### Computed maximum atomic spin moment and maximum gap near the Fermi level of point defects in crystals that contain zirconium

Here we turn to 10 point defects in crystals that contain zirconium. Their maximum atomic spin moment and maximum gap near the Fermi level, as listed in the table, come from calculations with HSE06@PBE performed in GPAW 26.7.0. Relaxation of the crystal structures had been carried out with PBE before the present calculations.

```
crystal    crystal structure                                            defect  max. spin moment of an atom (μB)  max. gap near the Fermi level (eV)
BaZrO3                  Cmmm  8.33% N, +0.8% biaxial strain in the (110) plane                              0.24                               2.131
Zr3N2O3               Cmc2_1                                             25% C                              0.22                               2.173
ZrO2                    C2/m                                           12.5% Y                              0.29                               4.599
Zr3HfO8                 Pmm2                         N-doped, cell of 24 atoms                              0.23                               3.118
ZrSi2N4                   Pm                                           6.25% O                              0.22                               1.686
Li2ZrWO6                  R3                                           8.33% N                              0.25                               2.056
ZrSiO4                I4_1/a                        Ta-doped, cell of 24 atoms                              0.73                               3.883
ZrSi5N8                  I-4                  N interstitial, cell of 29 atoms                              0.15                               1.719
Ba2ZrSnO6             P4/mmm                  F interstitial, cell of 31 atoms                              0.33                               3.097
ZrHfO4                 P-4m2                      Zr vacancy, cell of 23 atoms                              0.42                               3.452
```

At the upper end of the maximum atomic spin moment values stands Ta-doped ZrSiO4 with 0.73 μB. The lower end is held by the N interstitial in ZrSi5N8, with 0.15 μB. A larger maximum gap near the Fermi level generally goes along with a larger maximum atomic spin moment in this table. A comparison of Zr3N2O3 with 25% C with Li2ZrWO6 with 8.33% N runs the other way. With 2.173 eV against 2.056 eV, the maximum gap near the Fermi level of Zr3N2O3 with 25% C is larger, while its maximum atomic spin moment, 0.22 μB against 0.25 μB, is smaller. Another departure concerns ZrO2 with 12.5% Y, whose maximum gap near the Fermi level of 4.599 eV is larger than the 3.452 eV of the Zr vacancy in ZrHfO4. Even so, the maximum atomic spin moment of ZrO2 with 12.5% Y (0.29 μB) is smaller than that of the Zr vacancy in ZrHfO4 (0.42 μB). Averaged over the 3 crystals that contain nitrogen, the maximum atomic spin moment is 0.20 μB, whereas the others average 0.36 μB.